Using FLEUR MaX-R8.1 at the PBEsol level, the Fermi velocities were computed for 17 crystals of two elements, and the table below reports them. Before these calculations, the crystal structures had been relaxed with a different method, r2SCAN. The mean atomic mass is not a calculated result. It follows directly from the chemical formula.

```
crystal               mean atomic mass (u)  mean Fermi velocity (×10⁵ m/s)
IrPb (R-3m)                            200                            5.35
W3Mo (Fm-3m)                           162                            5.64
PtRu (P4/nmm)                          148                            5.29
TaGe (rock salt)                       127                            5.92
TaCo (WC type)                         120                            2.67
PbS (CsCl type)                        120                            4.51
Cu2W (P6/mmm)                          104                            2.70
In2Ge (antifluorite)                   101                            8.83
NbAg (P4/mmm)                          100                            5.01
Zr3In (I4/mmm)                          97                            3.07
GeSn (P-3m1)                            96                            4.39
Al2Pt (antifluorite)                    83                            9.98
AlSb (NiAs type)                        74                            8.57
TiMo (Cmmm)                             72                            4.47
ZnCu (CsCl type)                        64                           12.85
CdO (rock salt)                         64                            2.31
LaMg3 (Fm-3m)                           53                            5.26
```

No clear connection between the mean atomic mass and the Fermi velocity can be seen in these results. The highest Fermi velocity in this set belongs to ZnCu (12.85 ×10⁵ m/s), and the lowest Fermi velocity belongs to CdO (2.31 ×10⁵ m/s).